For 12 films with (110) faces, the table gives the density of states near the Fermi level and mean nearest-neighbour distance. The calculations used PBEsol as implemented in VASP.

\begin{tabular}{lrrrr}
\hline
crystal & crystal structure & film & DOS within 0.2 eV of the Fermi level (states/eV per atom) & mean nearest-neighbour distance (Å) \\
\hline
InN(110) & rock salt & 8.2 Å & 0.24 & 2.26 \\
GdC2(110) & I4/mmm & 13.0 Å & 0.35 & 1.69 \\
TiNb3C4(110) & – & 13 Å, Ti at the surface & 0.40 & 2.14 \\
AlNiCu(110) & I4mm & 10.3 Å & 0.51 & 2.42 \\
TiNi2SiGe2(110) & – & 8 Å, Ti at the surface & 0.56 & 2.33 \\
YAl(110) & CsCl type & 10.1 Å & 0.59 & 3.06 \\
CoSi2(110) & fluorite & 7.5 Å & 0.64 & 2.29 \\
CuPt2W(110) & P4/mmm & 7.8 Å & 0.69 & 2.64 \\
BeOs2Si(110) & – & 8 Å, Be at the surface & 0.73 & 2.45 \\
TiAlCoCu(110) & P4mm & 7.9 Å & 0.74 & 2.43 \\
WMoSi3Ge(110) & P4mm & 4.6 Å & 0.78 & 2.53 \\
Ca2ZnHg(110) & – & 10 Å, Zn at the surface & 0.80 & 3.08 \\
\hline
\end{tabular}

Ca2ZnHg(110) has the highest density of states near the Fermi level, at 0.80 states/eV per atom, and InN(110) the lowest, at 0.24 states/eV per atom. There is a tendency for the mean nearest-neighbour distance to increase with the density of states near the Fermi level. The tendency does not hold for TiAlCoCu(110) and YAl(110). Although the density of states near the Fermi level of TiAlCoCu(110) is higher (0.74 states/eV per atom against 0.59 states/eV per atom), its mean nearest-neighbour distance is smaller (2.43 Å against 3.06 Å).